Calculated electron affinity and ionisation energy of films that contain magnesium

Using SIESTA 5.4.2 at the LDA level, we calculated the electron affinity and ionisation energy of 11 films that contain magnesium. The results are tabulated below. The crystal structures were relaxed beforehand with PBEsol.

| crystal | crystal structure | film | electron affinity (eV) | ionisation energy (eV) |
|---|---|---|---|---|
| Mg2Si(111) | – | 15 Å, Mg at the surface | 2.67 | 3.13 |
| Mg4ZnO5(010) | Immm | 6.3 Å | 2.16 | 5.11 |
| MgSiN2(110) | – | 10 Å, Mg at the surface | 2.74 | 5.45 |
| Mg2HgSi3N6(110) | – | 10 Å, Hg at the surface | 3.26 | 5.51 |
| MgZn2CdO4(11-20) | P3m1 | 5.0 Å | 4.22 | 5.67 |
| MgTe(11-20) | wurtzite | 6.8 Å | 3.18 | 5.92 |
| MgZn3O4(010) | Cm | 6.5 Å | 4.25 | 6.23 |
| MgZn2S3(11-20) | P3m1 | 3.9 Å | 2.99 | 6.24 |
| MgCdSe2(11-20) | P3m1 | 8.5 Å | 4.19 | 6.29 |
| MgGeO3(001) | C2/c | 10.2 Å | 4.09 | 6.44 |
| MgV2O6(110) | C2/m | 6.5 Å | 5.21 | 7.70 |

The largest electron affinity in the table belongs to MgV2O6(110), at 5.21 eV, and the smallest to Mg4ZnO5(010), at 2.16 eV. Crystals with a larger electron affinity generally have a higher ionisation energy as well, although the trend is not without exceptions. MgZn2CdO4(11-20) and MgZn2S3(11-20) go against this tendency. MgZn2CdO4(11-20) has the larger electron affinity (4.22 eV against 2.99 eV), yet its ionisation energy is lower (5.67 eV against 6.24 eV). The mean electron affinity is 2.89 eV among the 3 crystals that contain silicon and 3.79 eV among the rest.